## Values of band gap, effective electron mass and effective hole mass calculated for crystals that contain molybdenum

The band gap, effective electron mass and effective hole mass reported here for 10 crystals that contain molybdenum are calculated values. They were obtained with CP2K, using PBE. Structural relaxation was carried out with rev-vdW-DF2 before the calculations reported here.

```
crystal            band gap (eV)  electron mass (mₑ)  hole mass (mₑ)
CrMo3O12 (Pm)              1.008                1.56             1.8
WMoS4 (P-3m1)              0.899                0.65             0.8
WMo3S8 (P-6m2)             0.882                0.64             0.8
WMoSe4 (P-3m1)             0.881                0.58             1.0
WMo3Se8 (P-6m2)            0.854                0.58             1.0
WMo3Te4Se4 (Pm)            0.647                0.57             1.3
WMo2Se2S4 (P3m1)           0.558                0.63             0.9
WMo3O8 (P-6m2)             0.516                0.64             0.6
WMoTe2Se2 (P-6m2)          0.430                0.71             0.6
WMo2O6 (P3m1)              0.407                0.63             0.5
```

Of the crystals listed, CrMo3O12 has the largest band gap (1.008 eV) and WMo2O6 the smallest band gap (0.407 eV). In general, a larger effective hole mass is accompanied by a larger band gap. One deviation from the trend is found when WMo3Te4Se4 is compared with WMoS4: with a larger effective hole mass (1.3 mₑ against 0.8 mₑ), WMo3Te4Se4 nevertheless has a band gap that is smaller (0.647 eV against 0.899 eV).

With PBE, band gaps are generally underestimated relative to measured values.